## Band gap and estimated Vickers hardness of elemental crystals

Each of the 8 elemental crystals in the table has its band gap and estimated Vickers hardness listed, as calculated with LDA in CP2K.

```
crystal  structure  band gap (eV)  estimated Vickers hardness (GPa)
C          diamond          4.308                                83
Si            Ia-3          0.000                                10
Si         diamond          0.520                                10
Si            C2/m          0.157                                 9
Ge         diamond          0.288                                 8
Ge        P6_3/mmc          0.000                                 8
Sn        P6_3/mmc          0.000                                 4
Sn         diamond          0.000                                 4
```

There is a tendency for the band gap to be larger in crystals whose estimated Vickers hardness is higher. An exception appears with Si (Ia-3) (estimated Vickers hardness 10 GPa, band gap 0.000 eV) and Ge (diamond) (estimated Vickers hardness 8 GPa, band gap 0.288 eV): the crystal with the higher estimated Vickers hardness, Si (Ia-3), has the smaller band gap.

Band gaps calculated with LDA are usually smaller than measured ones.